**Computed density, band gap and lattice parameter a of crystals of space group Pm-3m that contain tellurium**

The following table covers 6 crystals of space group Pm-3m that contain tellurium and gives their density, band gap and lattice parameter a as calculated with optB88-vdW in CP2K. The mean atomic mass column reflects the formula of each crystal, not a computed value.

```
crystal	density (g/cm³)	band gap (eV)	a (Å)	mean atomic mass (u)
Cd4Te3S	6.6	0.0	6.0276	108
La4P3Te	5.4	0.0	6.1847	97
La4PTe3	6.1	0.0	6.4106	121
Sr4Te3S	4.5	2.0	6.5423	96
SnPb3Te4	7.2	0.4	6.5966	156
Ba4Te3S	4.8	1.6	6.9208	121
```

The lattice parameter a ranges from 6.0276 Å for Cd4Te3S up to 6.9208 Å for Ba4Te3S. Crystals with a larger lattice parameter a mostly have a larger band gap as well. Compare SnPb3Te4 and Sr4Te3S. The lattice parameter a of SnPb3Te4 is larger, 6.5966 Å against 6.5423 Å, yet its band gap of 0.4 eV is smaller than the 2.0 eV of Sr4Te3S.